## Calculated change in volume per atom, distance to the site's neighbours and maximum gap near the Fermi level for point defects in crystals that contain fluorine

Here are 13 point defects in crystals that contain fluorine with their change in volume per atom, distance to the site's neighbours and maximum gap near the Fermi level. The values come from PBE calculations run in VASP 6.6.1.

```
crystal,crystal structure,defect,change in volume (%),mean distance to neighbours (Å),max. gap near the Fermi level (eV)
RhF3,R-3c,4.17% O,-0.30,1.8798,0.4
InHF2,P4/mmm,6.25% O,0.42,2.1479,0.6
SnF2,P4_12_12,"In-doped, cell of 24 atoms",-1.66,2.2255,1.8
NaBiCl2F2,P4mm,"Br-doped, cell of 24 atoms",1.36,3.1930,2.7
CdPbF4,R-3m,25% Ga,0.47,2.3410,3.1
CaCuF4,I4/mcm,"O-doped, cell of 24 atoms",-0.72,1.8262,3.2
LiF,I4/mmm,"Hg-doped, +0.5% biaxial strain in the (001) plane, cell of 32 atoms",14.57,2.5301,4.2
H4NF,P6_3mc,12.5% O,1.67,1.1790,5.8
MgF2,Imma,"Zn-doped, cell of 24 atoms",0.98,2.0086,5.8
CaMgF4,I4_1md,"Al-doped, cell of 24 atoms",-3.07,1.8734,5.9
CsHF2,I4/mcm,"Rb-doped, cell of 32 atoms",-1.88,3.0368,6.5
KYF4,R-3m,"Sr-doped, cell of 24 atoms",-1.55,2.4929,6.7
LuF3,P-3m1,"Y-doped, cell of 36 atoms",0.93,2.2861,7.5
```

The largest maximum gap near the Fermi level belongs to Y-doped LuF3 (7.5 eV), the smallest to RhF3 with 4.17% O (0.4 eV). I don't see any clear relation between distance to the site's neighbours and maximum gap near the Fermi level in this table. RhF3 with 4.17% O and Al-doped CaMgF4 are close in distance to the site's neighbours, 1.8798 Å against 1.8734 Å. In maximum gap near the Fermi level they sit well apart, 0.4 eV against 5.9 eV.